For 7 films with (11-20) faces that contain sulfur, we calculated the electron affinity, band gap and ionisation energy with HSE06@PBE in GPAW, and the results are listed in the table. Before these calculations, the structures had been relaxed with PBE, which is not the method used for the values here.

\begin{tabular}{lrrrrr}
\hline
crystal & crystal structure & film & electron affinity (eV) & band gap (eV) & ionisation energy (eV) \\
\hline
Cd2HgSeS2(11-20) & P3m1 & 6.4 Å & 4.226 & 2.11 & 6.34 \\
BaAg2S2(11-20) & P-3m1 & 6.6 Å & 2.625 & 2.14 & 4.76 \\
ZnCdHgS3(11-20) & P3m1 & 8.2 Å & 4.283 & 2.30 & 6.58 \\
Cd3SeS2(11-20) & P3m1 & 8.5 Å & 4.197 & 2.34 & 6.53 \\
NaS(11-20) & P6\_3/mmc & 4.5 Å & 1.718 & 2.84 & 4.56 \\
CdZnS2(11-20) & R3m & 6.0 Å & 3.714 & 2.99 & 6.70 \\
Ba2SO(11-20) & P3m1 & 4.6 Å & 1.485 & 3.04 & 4.52 \\
\hline
\end{tabular}

The ionisation energy runs from 4.52 eV for Ba2SO(11-20) up to 6.70 eV for CdZnS2(11-20). A higher ionisation energy usually goes with a larger electron affinity in this table. This is a tendency, and it has exceptions. The tendency does not hold everywhere. Take CdZnS2(11-20) and Cd2HgSeS2(11-20): CdZnS2(11-20) has the higher ionisation energy, 6.70 eV against 6.34 eV, but its electron affinity of 3.714 eV is smaller than the 4.226 eV of Cd2HgSeS2(11-20).